Listed below are 8 films that contain oxygen, each with its ionisation energy, minimum direct gap and electron affinity, all calculated with r2SCAN as implemented in the unnamed code.

\begin{tabular}{lrrrrr}
\hline
crystal & crystal structure & film & ionisation energy (eV) & minimum direct gap (eV) & electron affinity (eV) \\
\hline
Mg2ZnCdO4(11-20) & P3m1 & 8.3 Å & 5.70 & 1.91 & 3.8 \\
Si6SO11(10-11) & – & 14 Å, S at the surface & 6.70 & 1.63 & 5.1 \\
SrSnO3(001) & Pnma & 11.4 Å & 6.24 & 1.92 & 4.3 \\
ThZrTiO6(010) & Cm & 7.8 Å & 6.39 & 3.72 & 2.7 \\
SiO2(10-11) & – & 14 Å, O at the surface & 7.08 & 2.83 & 4.3 \\
GaHO2(010) & Pnma & 4.5 Å & 8.77 & 3.56 & 5.3 \\
RbReO4(001) & I4\_1/a & 16.2 Å & 7.85 & 4.72 & 3.1 \\
SnO2(101) & rutile & 5.3 Å & 7.58 & 1.44 & 6.1 \\
\hline
\end{tabular}

Crystals with a larger minimum direct gap tend, on the whole, to have a smaller electron affinity. One departure concerns GaHO2(010) and Mg2ZnCdO4(11-20). With a minimum direct gap of 3.56 eV, GaHO2(010) exceeds Mg2ZnCdO4(11-20) (1.91 eV), while its electron affinity, at 5.3 eV, is larger than that of Mg2ZnCdO4(11-20), at 3.8 eV. The minimum direct gap ranges from 1.44 eV for SnO2(101) to 4.72 eV for RbReO4(001).